We computed volume per atom and density with LDA in ABINIT for 17 elemental crystals, and the table gives the results.

| crystal | volume per atom (Å³) | density (g/cm³) |
|---|---|---|
| Bi (bcc) | 29.90 | 11.61 |
| Sb (Pmma) | 28.09 | 7.20 |
| Sb (I4/mmm) | 25.86 | 7.82 |
| Sb (bcc) | 25.35 | 7.98 |
| In (bcc) | 25.07 | 7.61 |
| In (I4/mmm) | 24.56 | 7.76 |
| Si (P6_3/mmc) | 19.62 | 2.38 |
| Li (bcc) | 19.11 | 0.60 |
| P (Cmce) | 17.06 | 3.02 |
| Ti (hcp) | 16.14 | 4.92 |
| Ag (hcp) | 16.09 | 11.13 |
| Al (fcc) | 15.78 | 2.84 |
| Si (Pm-3m) | 15.62 | 2.99 |
| W (bcc) | 15.36 | 19.88 |
| Ir (hcp) | 13.89 | 22.98 |
| Cu (I4/mmm) | 10.94 | 9.64 |
| B (Im-3m) | 7.34 | 2.45 |

The volume per atom runs from 7.34 Å³ for B up to 29.90 Å³ for Bi. The volume per atom and the density appear to vary independently across this table. To get the density, divide the mean atomic mass (in u) by the volume per atom (in Å³) and multiply by 1.6605. The result is in g/cm³.